# A table of crystals that contain beryllium with band gaps

The band gaps below are computed values. We got them with revPBE in GPAW 26.7.0, for 10 crystals that contain beryllium. One thing to know: the crystal structures came from an earlier relaxation with PBE. One column doesn't come from the calculations: the mean atomic mass. You get that from the formula.

```
crystal            band gap (eV)  mean atomic mass (u)
MgBe3O4 (I-42m)             5.67                 14.42
BeSO4 (I-4)                 7.14                 17.51
BeSO4 (F-43m)               6.31                 17.51
ZnBe3O4 (I-42m)             4.34                 19.55
Be4AlCu (F-43m)             0.00                 21.10
Be3CdO4 (I-42m)             3.05                 25.43
LiBeAs (P4/nmm)             1.39                 30.29
Be3HgO4 (I-42m)             1.62                 36.45
Be3Cd3Se5S (P3m1)           1.02                 65.93
BeTe (wurtzite)             2.91                 68.31
```

Which crystal has the largest band gap? That's BeSO4 (I-4), at 7.14 eV. The smallest belongs to Be4AlCu, at 0.00 eV. The mean atomic mass and the band gap mostly pull in opposite directions. The crystals with the higher mean atomic mass tend to have the smaller band gap. The trend isn't perfect. Compare BeTe with Be4AlCu. Mean atomic mass: 68.31 u and 21.10 u. Band gap: 2.91 eV and 0.00 eV. So BeTe has the higher mean atomic mass, but its band gap is larger.

Band gaps from revPBE are usually smaller than measured ones.